## Table of formation energy and band gap for crystals that contain oxygen

We calculate the formation energy and band gap of 10 crystals that contain oxygen with PBE, using GPAW, and collect the results below. The band gaps here come from PBE, which usually gives values smaller than measured ones.

```
crystal	structure	formation energy (eV/atom)	band gap (eV)
Sn4O5	I4/m	-0.97	0.0
Mn2AlAgO6	P4/mmm	-1.13	0.0
MgHgO2	P3m1	-1.36	0.0
MnZn5O6	P3m1	-1.38	0.0
CrW2TeO12	Pm	-1.58	0.2
HfNi2SnO6	R3	-1.67	1.3
NbRuO4	Cmmm	-1.82	0.0
Mg6ZnCd3O10	Pm	-1.99	1.8
NaLaSn2O6	C2/m	-2.01	2.4
ZrHfCd2O6	R3	-2.43	2.3
```

Crystals with a higher formation energy mostly have a smaller band gap. One exception is CrW2TeO12 compared with NbRuO4. Its formation energy is higher (−1.58 eV/atom against −1.82 eV/atom), while its band gap is larger (0.2 eV against 0.0 eV).